Table of band gap and volume per atom for a set of crystals that contain tellurium

Using GPAW with PBEsol, we computed the band gap and volume per atom for a set of 10 crystals that contain tellurium, listed in the table that follows.

| crystal | structure | band gap (eV) | volume per atom (Å³) |
|---|---|---|---|
| Pb2TeSeO6 | Pm | 2.515 | 16.173 |
| RhTe | rock salt | 0.000 | 19.628 |
| NaCuTe | P4/nmm | 0.653 | 22.005 |
| TlCu2Te2 | I4/mmm | 0.000 | 23.423 |
| MgMn3Cd2Te6 | P4/mmm | 0.000 | 24.743 |
| Hg2TeSe | P4/mmm | 0.000 | 25.105 |
| ZnCu2SiTe4 | I-42m | 0.201 | 25.958 |
| BeTe3 | P-42_1m | 0.295 | 28.887 |
| Sr2TaAlTe6 | C2/m | 0.000 | 30.745 |
| Cd2Pb2Te3Se | P3m1 | 1.178 | 37.496 |

We see no clear connection between the band gap and the volume per atom across these crystals. Averaged over the 3 crystals that contain selenium, the band gap is 1.231 eV. For the others it is 0.164 eV.